Mean nearest-neighbour distance and density of crystals of three elements

For 12 crystals of three elements we computed the mean nearest-neighbour distance and density with MACE-MPA-0+D3(BJ) in MACE 0.3.16, and the results are collected in the table. The mean atomic mass in the table is not a result of the calculations but follows directly from the formula.

| crystal | structure | mean atomic mass (u) | mean nearest-neighbour distance (Å) | density (g/cm³) |
|---|---|---|---|---|
| Bi4As2Se3 | P-3m1 | 136 | 2.90 | 8.15 |
| BeHg4Te5 | Imm2 | 145 | 2.67 | 7.48 |
| Sb4Te3Se3 | P-1 | 111 | 2.88 | 6.27 |
| Ag2IBr | P4mm | 106 | 2.80 | 6.25 |
| YGa3O6 | R3 | 39 | 1.97 | 6.02 |
| NbAg3Se4 | P-43m | 92 | 2.55 | 5.28 |
| Cs3AuGe4 | Pmmn | 111 | 2.98 | 5.12 |
| HfTiS4 | I4_1/amd | 59 | 2.28 | 4.50 |
| Mg3ZnO4 | R-3m | 25 | 2.11 | 4.43 |
| NaAgCl2 | P4/mmm | 50 | 2.77 | 3.92 |
| GaPO4 | P3_121 | 27 | 1.59 | 3.50 |
| CaSO4 | F-43m | 23 | 1.60 | 1.48 |

A higher mean atomic mass is usually found in the crystals with a higher density, although not in every case. An example that breaks the trend is YGa3O6, which has a higher density than Cs3AuGe4 (6.02 g/cm³ and 5.12 g/cm³) but a mean atomic mass that is lower (39 u and 111 u). Although the atoms of Cs3AuGe4 are heavier, Cs3AuGe4 is the less dense of the two because they take up more room: 35.935 Å³ per atom against 10.868 Å³ for YGa3O6. The 4 crystals that contain oxygen have a mean density of 3.86 g/cm³, the others one of 5.87 g/cm³. Sorted from the highest density to the lowest density, the list starts with Bi4As2Se3 at 8.15 g/cm³ and ends with CaSO4 at 1.48 g/cm³.